# A table of formation energy and elastic constant C11 for crystals of three elements

Using PBE in the unnamed plane-wave code, we calculated the formation energy and elastic constant C11 of 11 crystals of three elements, and the results are listed below. Unlike the other columns, the mean atomic mass comes straight from the formula rather than from the calculations.

```
crystal           formation energy (eV/atom)  C11 (GPa)  mean atomic mass (u)
InAuSb2 (R3m)                         0.0464       54.6                   139
LiBiTe2 (R-3m)                       −0.5245       59.6                   118
La4Se3S (Pm-3m)                      −2.0243      177.5                   103
Sn4Te3S5 (R3m)                       −0.2422       43.5                    85
KPd2As2 (P4/mmm)                     −0.4006      108.0                    80
Li2GaPt (F-43m)                      −0.6606       99.1                    70
Al2TeC (R3m)                          0.0256      153.7                    48
MgZn4S5 (R3m)                        −0.9354      108.0                    45
Zr3NbO8 (I4/mmm)                     −3.0621      493.6                    41
MoSiC2 (P6_3mc)                       0.2519      362.7                    37
GaB5P6 (P31m)                        −0.3147      326.1                    26
```

Crystals with a higher elastic constant C11 tend to have a lower mean atomic mass, though there are exceptions. Counterexample: La4Se3S, elastic constant C11 177.5 GPa, mean atomic mass 103 u, against Li2GaPt, elastic constant C11 99.1 GPa, mean atomic mass 70 u. The elastic constant C11 is higher for La4Se3S, the mean atomic mass higher.

The same happens with LiBiTe2 and Sn4Te3S5: LiBiTe2 has a higher elastic constant C11 than Sn4Te3S5 (59.6 GPa vs. 43.5 GPa) but a higher mean atomic mass (118 u vs. 85 u). The highest elastic constant C11 in the table belongs to Zr3NbO8 (493.6 GPa). The lowest elastic constant C11 belongs to Sn4Te3S5 (43.5 GPa).